## Mean nearest-neighbour distance, formation energy and density in a set of crystals that contain arsenic

Below are mean nearest-neighbour distance, formation energy and density for 7 crystals that contain arsenic. They come from calculations with PBE, carried out in GPAW. The mean atomic mass is fixed by the formula and is not an output of the calculations.

| crystal | structure | mean nearest-neighbour distance (Å) | formation energy (eV/atom) | mean atomic mass (u) | density (g/cm³) |
|---|---|---|---|---|---|
| Ta2As3P | C2/m | 2.5861 | -0.52 | 102.94 | 9.6 |
| Ca2Cd2SbAsI2 | Fmm2 | 2.7997 | -0.73 | 94.43 | 3.7 |
| Nb4AsP3 | C2 | 2.5471 | -0.95 | 67.43 | 6.8 |
| In4Sb2AsP | P3m1 | 2.7059 | -0.14 | 101.09 | 5.3 |
| TaAsP | P2/m | 2.5385 | -0.56 | 95.62 | 9.2 |
| Ga3InSbAs3 | Amm2 | 2.5670 | -0.22 | 83.81 | 5.2 |
| Y4SbAsS3 | P-6m2 | 2.7887 | -1.59 | 72.05 | 4.6 |

There is a tendency for the mean nearest-neighbour distance to go down as the density goes up, with some exceptions. For Ta2As3P and Nb4AsP3 the order is different: Ta2As3P has the higher density (9.6 g/cm³ versus 6.8 g/cm³), while its mean nearest-neighbour distance (2.5861 Å) is larger than that of Nb4AsP3 (2.5471 Å). The mean nearest-neighbour distance is largest for Ca2Cd2SbAsI2, with 2.7997 Å, and smallest for TaAsP, with 2.5385 Å.